Calculations with LDA in VASP gave the entropy at 298 K, elastic constant C33 and lattice parameter c of 10 crystals of space group R-3m, which are listed in the table.

```
crystal  entropy at 298 K (J/(K·mol of atoms))  C33 (GPa)    c (Å)
NaRhO2                                   16.96      175.1  14.9118
ZnGeN2                                   19.59      448.4  14.9233
NaCoO2                                   14.38      245.7  15.0912
NaInO2                                   21.21      155.1  16.0482
CuScO2                                   21.84      429.0  16.8303
NaYS2                                    29.51       74.1  19.3850
NaYSe2                                   36.49       63.2  20.2952
Ca2PI                                    35.01       62.7  21.5836
Ca2AsI                                   38.50       57.2  21.6337
Ba2NCl                                   39.92       91.7  22.3868
```

Where the entropy at 298 K was higher, the lattice parameter c was usually larger too. An exception appeared between NaRhO2 and NaCoO2. The entropy at 298 K was 16.96 J/(K·mol of atoms) for NaRhO2 and 14.38 J/(K·mol of atoms) for NaCoO2, but the lattice parameter c was 14.9118 Å and 15.0912 Å, so the lattice parameter c of NaRhO2 was smaller. The mean entropy at 298 K was 18.60 J/(K·mol of atoms) for the 4 crystals that contain oxygen and 33.17 J/(K·mol of atoms) for all other entries.